The table lists the density and lattice parameter a of 9 crystals with the fcc structure, as calculated with RPBE+D4 in VASP.

```
crystal  density (g/cm³)  a (Å)
Nb                  8.36   4.19
Au                 19.06   4.09
Y                   4.59   5.05
Al                  2.88   3.96
Zn                  7.50   3.87
Sb                  7.94   4.67
W                  19.02   4.00
Ti                  4.59   4.11
Hf                 13.16   4.48
```

No systematic connection between the lattice parameter a and the density can be made out from the values listed.